Crystals that contain nitrogen: maximum zone-centre phonon frequency without LO shift, elastic constant C33 and formation energy

Listed here are 6 crystals that contain nitrogen with their maximum zone-centre phonon frequency without LO shift, elastic constant C33 and formation energy, all calculated at the PET-OMat-S level using UPET.

| crystal | max. phonon at Γ, no LO shift (cm⁻¹) | C33 (GPa) | formation energy (eV/atom) |
|---|---|---|---|
| Sc4GaN5 (I4/m) | 553 | 341.43 | -1.550 |
| YScIn2N4 (P4mm) | 594 | 274.60 | -0.777 |
| Y3Sc3GaN7 (R3m) | 596 | 350.66 | -1.555 |
| HfTi4N5 (I4/m) | 598 | 526.84 | -1.778 |
| Hf5CN4 (I4/m) | 606 | 529.55 | -1.681 |
| CoNi3N (R3m) | 681 | 198.35 | 0.216 |

At the top end, Hf5CN4 reaches an elastic constant C33 of 529.55 GPa, and at the bottom end CoNi3N has 198.35 GPa. On the whole, the formation energy is lower where the elastic constant C33 is higher. The tendency does not hold for Hf5CN4 against HfTi4N5: the elastic constant C33 is higher for Hf5CN4 (529.55 GPa against 526.84 GPa), whereas its formation energy is higher (-1.681 eV/atom against -1.778 eV/atom).